## Data for crystals of space group P6_322: calculated density and volume per atom

We calculated the density and volume per atom of 9 crystals of space group P6_322 with PBE. The calculations were run in CP2K, and the results are collected in the table below. The mean atomic mass is not a result of the calculations. It follows directly from the chemical formula.

\begin{tabular}{lrrr}
\hline
crystal & mean atomic mass (u) & density (g/cm³) & volume per atom (Å³) \\
\hline
ReO3 & 58.6 & 8.5 & 11.5 \\
Nb3CN2 & 53.1 & 8.0 & 11.0 \\
NbAl5 & 38.0 & 3.8 & 16.4 \\
Al5W & 53.1 & 5.7 & 15.5 \\
Al5Mo & 38.5 & 4.1 & 15.5 \\
TaAl5 & 52.6 & 5.4 & 16.3 \\
Nb3C2N & 52.8 & 7.9 & 11.2 \\
Ni3N & 47.5 & 7.9 & 10.0 \\
Zr3O & 72.4 & 6.7 & 18.0 \\
\hline
\end{tabular}

Of the crystals listed, Zr3O has the largest volume per atom, at 18.0 Å³, and Ni3N has the smallest volume per atom, at 10.0 Å³. The density and the volume per atom tend to run in opposite directions here. Where the density is higher, the volume per atom is mostly smaller. One exception is Zr3O. Its density is higher than that of Al5Mo (6.7 g/cm³ against 4.1 g/cm³), yet its volume per atom is larger (18.0 Å³ against 15.5 Å³). Although the atoms of Zr3O take up more room than those of Al5Mo, Zr3O has the higher density. This is because its mean atomic mass is larger, 72.4 u compared with 38.5 u, which more than makes up for the larger volume per atom. For the 3 crystals that contain nitrogen, the mean volume per atom comes to 10.7 Å³. The remaining crystals give a mean of 15.5 Å³.